# Results for crystals of four elements: degree of spin polarisation near the Fermi level, maximum atomic spin moment and formation energy

Computed values of the degree of spin polarisation near the Fermi level, maximum atomic spin moment and formation energy are given for 8 crystals of four elements. We used PBEsol within VASP 6.6.1.

| crystal | structure | degree of spin polarisation (%) | max. spin moment of an atom (μB) | formation energy (eV/atom) |
|---|---|---|---|---|
| Fe4Co2NiPt | Cmmm | 55.8 | 2.60 | -0.023 |
| MnAl2ReSi2 | P-4m2 | 11.1 | 2.29 | -0.246 |
| Al4CoPtRh2 | P4/mmm | 7.3 | 0.44 | -0.913 |
| Al2Co3Ni2Cu3 | Pm | 61.3 | 1.63 | 0.057 |
| CrFeCoGe | F-43m | 98.4 | 1.69 | -0.121 |
| LaGdRu4Si4 | Cmmm | 4.0 | 6.81 | -0.902 |
| Fe2SnPbO6 | Fm-3m | 5.2 | 2.66 | -1.190 |
| Fe5Co3NiPt | P4mm | 61.4 | 2.73 | -0.019 |

The formation energy reaches its maximum of 0.057 eV/atom for Al2Co3Ni2Cu3. Its minimum, -1.190 eV/atom, belongs to Fe2SnPbO6. A higher degree of spin polarisation near the Fermi level usually goes with a higher formation energy in this set.

The trend does not hold for CrFeCoGe and Al2Co3Ni2Cu3. CrFeCoGe has a degree of spin polarisation near the Fermi level of 98.4 %, which is higher than the 61.3 % of Al2Co3Ni2Cu3. Its formation energy of -0.121 eV/atom is still lower than the 0.057 eV/atom of Al2Co3Ni2Cu3. We separate the 3 crystals that contain nickel from the rest. Their mean formation energy is 0.005 eV/atom, against -0.674 eV/atom for the others.